Data on densities for crystals of space group P1

This table contains calculated densities for 11 crystals of space group P1. Method: PBE. Program: VASP. Mean atomic masses are taken from the formulas, not from the calculations.

\begin{tabular}{lrr}
\hline
crystal & density (g/cm³) & mean atomic mass (u) \\
\hline
AlH4 & 1.0 & 6.2 \\
K2NaBCl6 & 1.9 & 32.5 \\
Mg3S2 & 2.3 & 27.4 \\
MoSi7 & 3.9 & 36.6 \\
Mg2CdSe3 & 3.9 & 66.3 \\
CuI & 4.4 & 95.2 \\
GaInO & 5.3 & 66.8 \\
As2Se & 5.3 & 76.3 \\
Al2InN3 & 5.9 & 35.1 \\
Hf3C4 & 9.7 & 83.4 \\
HfO2 & 10.4 & 70.2 \\
\hline
\end{tabular}

AlH4 has the lowest density in the table, at 1.0 g/cm³. The highest density, 10.4 g/cm³, is found for HfO2. Crystals with a higher mean atomic mass tend to have a higher density. An exception is CuI: its mean atomic mass is higher than that of Al2InN3 (95.2 u against 35.1 u), but its density is lower (4.4 g/cm³ against 5.9 g/cm³). For CuI the volume per atom is 35.6 Å³, for Al2InN3 it is 9.9 Å³. This difference outweighs the higher mean atomic mass of CuI and makes CuI the less dense crystal.

Volumes from PBE tend to be slightly larger than measured ones, so the densities are slightly too low.